Notes on lattice parameter a, density and Fermi velocity of crystals of space group F-43m

This table holds the lattice parameter a, density and Fermi velocity of 18 crystals of space group F-43m, calculated with PBE in Quantum ESPRESSO 7.5. I expect slightly too low densities, since PBE usually puts the volumes slightly above measured values.

\begin{tabular}{lrrr}
\hline
crystal & a (Å) & density (g/cm³) & mean Fermi velocity (×10⁵ m/s) \\
\hline
MnCoNi2 & 5.696 & 8.31 & 1.538 \\
AlCoNiCu & 5.723 & 7.38 & 2.236 \\
AlNiCuRh & 5.878 & 8.25 & 3.346 \\
AlFeNiRu & 5.883 & 7.91 & 2.453 \\
AlNiCuPt & 5.946 & 10.88 & 6.368 \\
AlFeNiPt & 5.971 & 10.50 & 2.752 \\
AlFeNiAg & 6.050 & 7.48 & 3.683 \\
GaNiCuAu & 6.050 & 11.66 & 7.646 \\
AlCoMo2 & 6.087 & 8.18 & 2.106 \\
Li2AlPd & 6.103 & 4.30 & 8.366 \\
TiCu2Ag & 6.154 & 8.06 & 3.081 \\
TiNbRuMo & 6.314 & 8.91 & 3.951 \\
TiNbRhMo & 6.329 & 8.90 & 3.368 \\
InCu2Au & 6.363 & 11.31 & 12.556 \\
Cu2AuSn & 6.431 & 11.06 & 10.269 \\
LiMgHgPd & 6.515 & 8.13 & 9.386 \\
Cu2AuBi & 6.660 & 11.98 & 7.466 \\
LuYMgOs & 6.998 & 9.27 & 4.406 \\
\hline
\end{tabular}

Sorting by Fermi velocity roughly sorts by lattice parameter a too, since higher Fermi velocities tend to come with larger lattice parameters a. AlNiCuPt and TiCu2Ag go against this. AlNiCuPt has the higher Fermi velocity of the two, 6.368 ×10⁵ m/s compared with 3.081 ×10⁵ m/s, but its lattice parameter a, 5.946 Å, is smaller than the 6.154 Å of TiCu2Ag.